For 8 crystals of three elements, the mean nearest-neighbour distances were calculated with PET-MAD-S 1.6 using UPET 0.3.1. The results are collected in the following table. Unlike the other columns, the mean atomic mass is derived from the formula alone and not from the calculations.

\begin{tabular}{lrrr}
\hline
crystal & structure & mean nearest-neighbour distance (Å) & mean atomic mass (u) \\
\hline
LaRhO3 & Pnma & 2.1224 & 58 \\
Ti5Al2C3 & R-3m & 2.2593 & 33 \\
CuAu2Pt3 & C2/m & 2.7004 & 174 \\
GePb3S4 & P4/mmm & 2.8384 & 103 \\
ScTaP2 & P-6m2 & 2.5599 & 72 \\
HfGe2N4 & P2\_1/m & 1.8678 & 54 \\
AlInO3 & R3c & 1.9292 & 38 \\
YAl5N6 & P2/m & 2.0325 & 26 \\
\hline
\end{tabular}

Crystals with a larger mean nearest-neighbour distance tend to have a higher mean atomic mass as well, although the relation is not strict. Against this tendency, Ti5Al2C3 has a larger mean nearest-neighbour distance than HfGe2N4 (2.2593 Å and 1.8678 Å) but a lower mean atomic mass (33 u and 54 u). The largest mean nearest-neighbour distance in the table belongs to GePb3S4 (2.8384 Å), whereas the smallest mean nearest-neighbour distance is found for HfGe2N4 (1.8678 Å).